Screening crystals that contain phosphorus by elastic constant C11 and bulk modulus

The table below lists the elastic constant C11 and bulk modulus of 7 crystals that contain phosphorus, calculated with PBE+D3(BJ) in Quantum ESPRESSO 7.5.

```
crystal            C11 (GPa)  bulk modulus (GPa)
AlBPN (P-6m2)            439                  87
InP (zinc blende)         92                  65
P2Se3 (R-3m)             141                  48
In2AsP (P-4m2)           104                  59
GaBP2 (R3m)              209                 109
AlBPN (R3m)              381                 172
Ga2AsP (P-4m2)           149                  76
```

There is a general trend for the elastic constant C11 and the bulk modulus to rise together, although it does not hold for every crystal. P2Se3 goes against the trend when set beside InP. Its elastic constant C11 is higher, 141 GPa against 92 GPa, while its bulk modulus is lower, 48 GPa against 65 GPa.

InP and AlBPN (P-6m2) mark the lower and upper limits of the elastic constant C11, with 92 GPa and 439 GPa respectively. The 3 crystals that contain boron have a mean elastic constant C11 of 343 GPa, compared with 122 GPa for the rest.